# Films with (11-20) faces: calculated ionisation energy, minimum direct gap and electron affinity

The table lists the ionisation energy, minimum direct gap and electron affinity of 13 films with (11-20) faces, calculated with RPBE in VASP. All structures used here were relaxed beforehand with PBEsol.

```json
[
  {"crystal": "GaInTe2(11-20)", "crystal structure": "R-3m", "film": "4.2 Å", "ionisation energy (eV)": 5.05, "minimum direct gap (eV)": 0.51, "electron affinity (eV)": 4.54},
  {"crystal": "Al2AsP(11-20)", "crystal structure": "R3m", "film": "15.8 Å", "ionisation energy (eV)": 5.41, "minimum direct gap (eV)": 1.55, "electron affinity (eV)": 4.30},
  {"crystal": "GaBAs2(11-20)", "crystal structure": "R3m", "film": "7.4 Å", "ionisation energy (eV)": 4.90, "minimum direct gap (eV)": 1.05, "electron affinity (eV)": 4.26},
  {"crystal": "GaBP2(11-20)", "crystal structure": "P3m1", "film": "3.5 Å", "ionisation energy (eV)": 5.50, "minimum direct gap (eV)": 1.37, "electron affinity (eV)": 4.19},
  {"crystal": "InN(11-20)", "crystal structure": "wurtzite", "film": "3.5 Å", "ionisation energy (eV)": 5.26, "minimum direct gap (eV)": 1.30, "electron affinity (eV)": 4.16},
  {"crystal": "MgTiAu2Ge2(11-20)", "crystal structure": "R3m", "film": "4.3 Å", "ionisation energy (eV)": 4.37, "minimum direct gap (eV)": 0.25, "electron affinity (eV)": 4.14},
  {"crystal": "ScAgS2(11-20)", "crystal structure": "R3m", "film": "7.4 Å", "ionisation energy (eV)": 5.54, "minimum direct gap (eV)": 1.74, "electron affinity (eV)": 3.80},
  {"crystal": "CdSnAs2(11-20)", "crystal structure": "R-3m", "film": "4.0 Å", "ionisation energy (eV)": 4.95, "minimum direct gap (eV)": 1.47, "electron affinity (eV)": 3.74},
  {"crystal": "LiNbO3(11-20)", "crystal structure": "R3c", "film": "10.3 Å", "ionisation energy (eV)": 6.79, "minimum direct gap (eV)": 3.13, "electron affinity (eV)": 3.66},
  {"crystal": "Al2InAsP2(11-20)", "crystal structure": "P3m1", "film": "4.0 Å", "ionisation energy (eV)": 5.61, "minimum direct gap (eV)": 2.18, "electron affinity (eV)": 3.58},
  {"crystal": "Pb5Te2Se2S(11-20)", "crystal structure": "R3m", "film": "8.8 Å", "ionisation energy (eV)": 4.61, "minimum direct gap (eV)": 1.15, "electron affinity (eV)": 3.53},
  {"crystal": "Zn2SeS(11-20)", "crystal structure": "R3m", "film": "7.8 Å", "ionisation energy (eV)": 5.76, "minimum direct gap (eV)": 2.35, "electron affinity (eV)": 3.41},
  {"crystal": "ScAlO3(11-20)", "crystal structure": "R3c", "film": "5.1 Å", "ionisation energy (eV)": 6.29, "minimum direct gap (eV)": 3.75, "electron affinity (eV)": 2.54}
]
```

The ionisation energy mostly increases together with the minimum direct gap. Compared with InN(11-20), CdSnAs2(11-20) has a larger minimum direct gap (1.47 eV against 1.30 eV) but a lower ionisation energy (4.95 eV against 5.26 eV), contrary to the trend.